# Data for crystals that contain palladium: net spin moments per atom

The 18 crystals that contain palladium below are listed with their net spin moments per atom, computed by r2SCAN in VASP. Crystal structures were relaxed beforehand with PBEsol. Mean atomic masses are derived from the formulas, not from the calculations.

| crystal | structure | net moment per atom (μB) | mean atomic mass (u) |
|---|---|---|---|
| Fe3PdPt3 | R3 | 1.53 | 122.7 |
| Fe2Ni2PdPt3 | Cmmm | 1.26 | 115.1 |
| Co2PdPt | P2_1/m | 1.14 | 104.8 |
| CrFePdPt | Pmm2 | 0.00 | 102.3 |
| FeNiPd2 | P4/mmm | 1.20 | 81.8 |
| PdRuSi | P-62m | 0.19 | 78.5 |
| Mn2NiPd3Ge3 | Amm2 | 0.81 | 78.4 |
| MnPdGe | P-62m | 1.17 | 78.0 |
| Fe3Co3Ni3Pd2Pt | Pm | 1.45 | 77.4 |
| MnFe3CoPd3 | P-4m2 | 1.94 | 75.1 |
| FeCoNiPd | Pm | 1.45 | 70.0 |
| MnFe2Ni6Pd3 | Pmm2 | 1.28 | 69.8 |
| Fe2CoPd | P4/mmm | 2.03 | 69.3 |
| FeCo4Pd | Cm | 1.70 | 66.3 |
| Fe6CoPd | Amm2 | 2.38 | 62.6 |
| MnFeNi9Pd | P4mm | 1.10 | 62.1 |
| MnFeNi9Pd | Amm2 | 1.09 | 62.1 |
| CrCo2Pd3O6 | C2/m | 0.25 | 48.8 |

Within this set, the mean atomic mass gives no useful indication of the net spin moment per atom. PdRuSi (mean atomic mass 78.5 u) and MnPdGe (mean atomic mass 78.0 u) are nearly equal in mean atomic mass but not in net spin moment per atom, which is 0.19 μB for PdRuSi and 1.17 μB for MnPdGe. The net spin moment per atom ranges from 0.00 μB for CrFePdPt to 2.38 μB for Fe6CoPd.